Formation energy, band gap and volume per atom across crystals of space group Cmcm that contain oxygen

The rows hold 7 crystals of space group Cmcm that contain oxygen. Their formation energy, band gap and volume per atom are calculated values, obtained with LDA in VASP. Mean atomic masses follow from the formulas. They are not results of the calculations.

| crystal | mean atomic mass (u) | formation energy (eV/atom) | band gap (eV) | volume per atom (Å³) |
|---|---|---|---|---|
| CaCo2O4 | 31.71 | -1.9216 | 0.00 | 9.067 |
| SrRuO3 | 47.34 | -2.1919 | 0.00 | 11.562 |
| MgSn2O5 | 42.71 | -2.2706 | 2.05 | 12.768 |
| LiTa2O5 | 56.10 | -2.7640 | 0.00 | 13.388 |
| TaBiO4 | 75.65 | -2.5748 | 2.13 | 13.745 |
| CaHf2O5 | 59.63 | -3.8338 | 4.72 | 13.909 |
| CaTi2O5 | 26.98 | -3.4047 | 2.73 | 14.212 |

In volume per atom, TaBiO4 and CaHf2O5 are close, at 13.745 Å³ and 13.909 Å³. In band gap they are far apart, at 2.13 eV and 4.72 eV. Sort the rows by volume per atom, and the band gap mostly rises along with it. LiTa2O5 and MgSn2O5 go against this. LiTa2O5 has the larger volume per atom (13.388 Å³ against 12.768 Å³) but the smaller band gap (0.00 eV against 2.05 eV).